**Computed surface energy and band gap for films with (11-20) faces**

Below are 9 films with (11-20) faces. The columns give their surface energy and band gap. These values come from PBE calculations in Quantum ESPRESSO.

| crystal | crystal structure | film | surface energy (J/m²) | band gap (eV) |
|---|---|---|---|---|
| K2NaCl3(11-20) | P-3m1 | 8.6 Å | 0.235 | 4.360 |
| Al2AsP(11-20) | P3m1 | 5.9 Å | 0.766 | 1.093 |
| Al2In3Sb3As2(11-20) | R3m | 6.7 Å | 0.420 | 0.400 |
| InAlSb2(11-20) | R3m | 6.8 Å | 0.444 | 0.189 |
| InCuAgPd(11-20) | P3m1 | 9.1 Å | 0.642 | 0.000 |
| Ni3Ir(11-20) | R-3m | 7.8 Å | 2.274 | 0.000 |
| AuPd(11-20) | R-3m | 5.7 Å | 1.313 | 0.000 |
| ZrHf(11-20) | WC type | 8.0 Å | 1.752 | 0.000 |
| WN2(11-20) | P6_3/mmc | 4.4 Å | 3.243 | 0.000 |

Crystals with a higher surface energy mostly have a smaller band gap. This is a tendency, not a strict rule. An exception: Al2AsP(11-20) has a surface energy of 0.766 J/m², above the 0.444 J/m² of InAlSb2(11-20). Its band gap, 1.093 eV, is larger than the 0.189 eV of InAlSb2(11-20).